### Calculated effective electron mass and band gap for crystals that contain zirconium

Calculations with mBJ in VASP 6.6.1 give the effective electron mass and band gap shown here. The set holds 11 crystals that contain zirconium. The structures were relaxed beforehand with PBE, a different method. Unlike the other values, the mean atomic mass is not computed. It is read off the formula.

\begin{tabular}{lrrrr}
\hline
crystal & structure & electron mass (mₑ) & band gap (eV) & mean atomic mass (u) \\
\hline
Zr2Pb2Se5S & Amm2 & 0.536 & 0.579 & 102.4 \\
Sr3Zr2HfO9 & P4/mmm & 0.638 & 4.364 & 51.2 \\
BaSrZr2O6 & Amm2 & 0.642 & 4.189 & 50.3 \\
LiZr2SbO6 & P4/mmm & 0.655 & 2.554 & 40.7 \\
Zr2HfSnO8 & Amm2 & 0.699 & 4.102 & 50.6 \\
ZrSnSe2S2 & C2 & 0.728 & 1.496 & 72.0 \\
Li2ZrO3 & C2/c & 0.989 & 4.926 & 25.5 \\
ZrHf3O8 & P-4m2 & 1.721 & 5.405 & 62.9 \\
ZrHf2SnO8 & P-42m & 1.880 & 5.206 & 57.9 \\
ZrHf2SiO8 & Amm2 & 3.528 & 4.697 & 50.4 \\
ZrSi2O6 & C222 & 4.870 & 6.314 & 27.0 \\
\hline
\end{tabular}

In most cases, the band gap is larger when the effective electron mass is larger. This is a tendency, not a law. ZrSnSe2S2 goes against this. Its effective electron mass is larger than that of Sr3Zr2HfO9, 0.728 mₑ against 0.638 mₑ. Yet its band gap is smaller: 1.496 eV against 4.364 eV. The largest effective electron mass belongs to ZrSi2O6 (4.870 mₑ). The smallest effective electron mass belongs to Zr2Pb2Se5S (0.536 mₑ).